Here are 12 crystals of space group P-4m2 with their elastic constant C12, volume per atom and elastic constant C33. The values were calculated with MACE-MPA-0, using MACE.

```
crystal     C12 (GPa)  volume per atom (Å³)  C33 (GPa)
GaAlSb2            22                29.845      72.67
Mg4Te3Se           22                32.289      51.98
MnFeNi3Pt3        175                13.339     310.83
GaAlN2             36                11.155     235.81
AlIn2AuSb4         25                32.856      53.28
AgInTe2            20                35.076      46.29
RbMnCuN2           20                16.589      88.23
GaAlAs2            32                23.555     100.83
HfGeO4            269                10.784     162.65
GaAlP2             39                20.820     124.12
ZnCuO2             67                12.100     153.45
FeCo2Ni4Pt        162                11.740     296.57
```

There is a tendency for a larger volume per atom to go with a lower elastic constant C33. It is a tendency, not a strict rule. The tendency does not hold for MnFeNi3Pt3 and HfGeO4. Although MnFeNi3Pt3 has a larger volume per atom (13.339 Å³ against 10.784 Å³), its elastic constant C33 (310.83 GPa) is higher than that of HfGeO4 (162.65 GPa). MnFeNi3Pt3 has the highest elastic constant C33 in the table, at 310.83 GPa. The lowest elastic constant C33 belongs to AgInTe2, at 46.29 GPa.